The table below lists the density, minimum optical phonon frequency and volume per atom of 16 crystals of space group P4/mmm, all calculated with PBE in VASP 6.6.1.

```
crystal    density (g/cm³)  min. optical phonon at Γ (cm⁻¹)  volume per atom (Å³)
AlCu3                  7.2                              151                  12.6
LiMg6InO8              4.1                              142                  10.1
NbAu                  13.4                              130                  18.0
CoMoSi2                7.0                              126                  12.5
NiRuGe2                9.3                               94                  13.6
V2FePd                 8.4                               66                  13.0
Rb2PdCl4               2.9                               60                  34.4
Ga2Au                  9.6                               58                  19.4
Ga2Ag                  7.2                               38                  18.9
Zn2NiHg               10.2                               21                  15.9
Pb2SbBr                7.5                               19                  33.9
La2ScGaO6              6.3                             -121                  12.8
HfPbSO2                8.5                             -145                  17.7
SrCaZr2O6              4.7                             -147                  14.4
LiZr2SbO6              4.8                             -246                  14.0
LiInO2                 6.0                             -396                  10.6
```

For this set of crystals there is no obvious connection between the minimum optical phonon frequency and the density. The 6 crystals that contain oxygen have a mean minimum optical phonon frequency of -152 cm⁻¹, the others one of 76 cm⁻¹.

Negative values in the phonon frequency column are imaginary frequencies. Their presence shows that the structure, in the form given here, is not stable.